# Drude plasma energy, product of resistivity and mean free path, volume per atom and Young's modulus for a set of crystals of space group Amm2 that contain aluminium

For 7 crystals of space group Amm2 that contain aluminium, the table gives the Drude plasma energy, product of resistivity and mean free path, volume per atom and Young's modulus. The calculations used PBEsol as implemented in the unnamed plane-wave code.

```
crystal,Drude plasma energy (eV),resistivity × mean free path (×10⁻¹⁶ Ω m²),volume per atom (Å³),Young's modulus (GPa)
Al3NiCuRh,5.60,10.9,13.004,152.6
Al3CoNiCu,5.10,10.4,12.289,168.9
TiTaAl4,4.44,13.7,15.659,211.7
Al3NiCuRu,4.40,11.0,12.982,178.9
TiNbAl4,4.09,15.5,15.704,212.2
TiAl4Mo,3.60,14.5,15.156,152.6
La2AlSi,3.05,17.0,26.333,59.2
```

There is a tendency for the product of resistivity and mean free path to increase with the volume per atom. The tendency does not hold for Al3NiCuRh and Al3NiCuRu. Although the volume per atom of Al3NiCuRh is larger (13.004 Å³ against 12.982 Å³), its product of resistivity and mean free path is smaller (10.9 ×10⁻¹⁶ Ω m² against 11.0 ×10⁻¹⁶ Ω m²). The mean volume per atom is 12.758 Å³ over the 3 crystals that contain nickel and 18.213 Å³ over the remaining ones.